We look at the band gap, mean nearest-neighbour distance and effective hole mass of 12 crystals that contain lead. The numbers are calculated, not measured. The method is rev-vdW-DF2, and the program is CP2K.

| crystal | structure | band gap (eV) | mean nearest-neighbour distance (Å) | hole mass (mₑ) |
|---|---|---|---|---|
| PbSeO3 | P2_1/m | 2.8 | 1.911 | 2.1 |
| PbBrCl | Cmmm | 2.7 | 2.957 | 1.2 |
| Cd2Pb2SeS3 | P3m1 | 1.1 | 2.694 | 0.9 |
| HgPb4Te4Se | R3m | 0.4 | 3.158 | 0.9 |
| CdPbS2 | P-4m2 | 1.0 | 2.661 | 0.8 |
| Mg3PbSe4 | P-43m | 1.1 | 2.677 | 0.7 |
| PbTiO3 | cubic perovskite | 1.6 | 2.145 | 0.4 |
| Ag2PbSbI | P3m1 | 0.4 | 2.922 | 0.3 |
| K2Pb2SbP | P3m1 | 0.4 | 3.064 | 0.3 |
| CdPb4Te4Se | R3m | 0.6 | 3.172 | 0.3 |
| Pb2Bi2Se5 | P-3m1 | 0.3 | 3.019 | 0.2 |
| Pb8Te4SeS3 | R-3m | 0.5 | 3.122 | 0.1 |

A larger band gap usually means a larger effective hole mass in this table. The link is a tendency, not an exact one. Compare PbTiO3 with HgPb4Te4Se. The band gap of PbTiO3 is larger, 1.6 eV against 0.4 eV. But the effective hole mass of PbTiO3 is smaller, 0.4 mₑ against 0.9 mₑ. The range of the effective hole mass runs from 0.1 mₑ for Pb8Te4SeS3 to 2.1 mₑ for PbSeO3. The calculations treat all these crystals alike. They do not reveal whether each can be made. Some exist only on paper.